**Calculated band gap and formation energy of crystals of 5 elements**

The band gap and formation energy of 12 crystals of 5 elements are listed below. They were computed with GPAW, using PBEsol. Unlike the other columns, the mean atomic mass comes from the formula alone.

```
crystal               band gap (eV)  formation energy (eV/atom)  mean atomic mass (u)
CdCu2SnTeSe3 (Ama2)           0.000                     −0.2852                 90.34
Zn2Cd2TeSe2S (R3m)            0.307                     −0.5347                 84.15
Sc3ZrHf4Si4Ge4 (Cm)           0.000                     −0.8563                 83.93
Al6Co2NiCuPt2 (Pmm2)          0.000                     −0.6543                 66.01
BaSrCaReS6 (I-4)              0.000                     −1.2652                 64.36
Ba2Zr3HfSn2O12 (Cm)           2.839                     −2.9446                 57.81
Ti4Ta2CrAlC4 (P-3m1)          0.000                     −0.6306                 56.70
MgHfTiPbO6 (F-43m)            1.791                     −2.5017                 55.39
TiV3Co2Pd2Si4 (Pm)            0.000                     −0.6631                 53.64
LuYSiGeO7 (P1)                4.328                     −2.9362                 43.33
NaLaTiSnO6 (P4/mmm)           1.945                     −2.6312                 42.45
Ca3LaTaAl3O12 (Amm2)          0.000                     −3.0282                 35.65
```

As a tendency, the formation energy is higher in crystals whose mean atomic mass is higher. This does not hold for every pair. Sc3ZrHf4Si4Ge4 does not fit the pattern when set beside Ti4Ta2CrAlC4. Its mean atomic mass is higher (83.93 u against 56.70 u). Its formation energy is lower (−0.8563 eV/atom against −0.6306 eV/atom). The mean formation energy is −2.8084 eV/atom for the 5 crystals that contain oxygen. It is −0.6985 eV/atom for the remaining crystals.